Calculated surface energy and mean nearest-neighbour distance of films that contain aluminium

Calculations with MACE-MPA-0+D3(BJ), performed in MACE, provide the surface energy and mean nearest-neighbour distance of the 11 films that contain aluminium shown below.

```
crystal,crystal structure,film,surface energy (J/m²),mean nearest-neighbour distance (Å)
NbAlO4(010),Pnc2,4.6 Å,1.22,1.78
AlInCu2O4(10-10),P-3m1,5.3 Å,0.88,1.88
Al2In2PN3(010),Cm,5.3 Å,1.44,1.97
YScAl2N4(11-20),R-3m,7.8 Å,2.55,2.03
Al2InP2N(11-20),P3m1,7.5 Å,0.52,2.16
AlP(110),zinc blende,5.8 Å,1.10,2.31
Al4GaP5(100),Imm2,7.8 Å,1.06,2.32
AlAs(001),Pa-3,3.5 Å,0.67,2.42
Al2Ga3As5(11-20),R3m,4.1 Å,0.81,2.43
AlInAs2(11-20),R3m,6.3 Å,0.74,2.48
NbAlFe2(110),Heusler,10.5 Å,2.68,2.51
```

Knowing the surface energy of a crystal in this table gives little indication of its mean nearest-neighbour distance. Of the crystals listed, NbAlFe2(110) has the largest mean nearest-neighbour distance, at 2.51 Å, and NbAlO4(010) has the smallest, at 1.78 Å.